The data set covers 11 crystals of space group C2/m. For each of them the band gap, density and formation energy were calculated in the unnamed plane-wave code with r2SCAN, and the results are listed in the table.

```
crystal     band gap (eV)  density (g/cm³)  formation energy (eV/atom)
VW2Ge6               0.00             10.6                      0.0437
Zn2Al5               0.00              4.0                      0.0299
Co2NiCuSn4           0.00              8.6                      0.0195
In2NiPd              0.00              8.7                     −0.3706
TiMo2SnS8            0.00              4.1                     −0.7962
K2TlBi3S6            1.39              5.6                     −0.8050
Mg6Se5S              2.58              4.0                     −1.4933
YSc4AlN6             0.61              4.6                     −1.9058
Zr2N2O               2.16              6.2                     −2.3524
Mg2SiGeO6            4.57              4.7                     −2.5074
YSc2Cu3O6            2.59              4.8                     −2.5888
```

Although the band gap of Mg6Se5S is close to that of YSc2Cu3O6, at 2.58 eV compared with 2.59 eV, the two crystals have clearly different formation energies, −1.4933 eV/atom for Mg6Se5S and −2.5888 eV/atom for YSc2Cu3O6. A larger band gap mostly goes together with a lower formation energy in this set, with some exceptions.

One departure from this trend is K2TlBi3S6: its band gap of 1.39 eV is larger than that of YSc4AlN6 (0.61 eV), yet its formation energy, −0.8050 eV/atom, is higher than the −1.9058 eV/atom of YSc4AlN6. The mean band gap is 3.11 eV among the 3 crystals that contain oxygen and 0.57 eV among the rest.